### Crystals that contain cadmium: elastic constant C33, elastic constant C11, band gap and density

This covers 8 crystals that contain cadmium. For each one the table gives elastic constant C33, elastic constant C11, band gap and density, calculated with PBEsol in VASP.

| crystal | C33 (GPa) | C11 (GPa) | band gap (eV) | density (g/cm³) |
|---|---|---|---|---|
| Ga2Cd3O6 (R3m) | 259.58 | 144 | 0.00 | 6.53 |
| ZnCd2Pt (P4/mmm) | 185.04 | 105 | 0.00 | 11.70 |
| MgCdC2O6 (R-3) | 121.28 | 226 | 3.69 | 4.14 |
| Zn2Cd4Se3S3 (P3m1) | 107.39 | 83 | 0.65 | 5.15 |
| Cd3P2 (P-3m1) | 101.77 | 98 | 0.00 | 6.37 |
| SrCd2SbP (P3m1) | 78.09 | 93 | 0.00 | 5.86 |
| CdCuAgSiSe4 (I-4) | 75.73 | 83 | 0.25 | 5.56 |
| Cd2TeSe (I-42d) | 57.83 | 58 | 0.50 | 5.76 |

There is a rough trend. A higher elastic constant C33 mostly comes with a higher elastic constant C11. Compare Zn2Cd4Se3S3 with SrCd2SbP. Zn2Cd4Se3S3 has a higher elastic constant C33 (107.39 GPa against 78.09 GPa). Its elastic constant C11, though, is lower: 83 GPa against 93 GPa. The mean elastic constant C33 is 80.32 GPa for the 3 crystals that contain selenium. For all others it is 149.15 GPa. The highest elastic constant C33 in the table belongs to Ga2Cd3O6 (259.58 GPa). The lowest belongs to Cd2TeSe (57.83 GPa).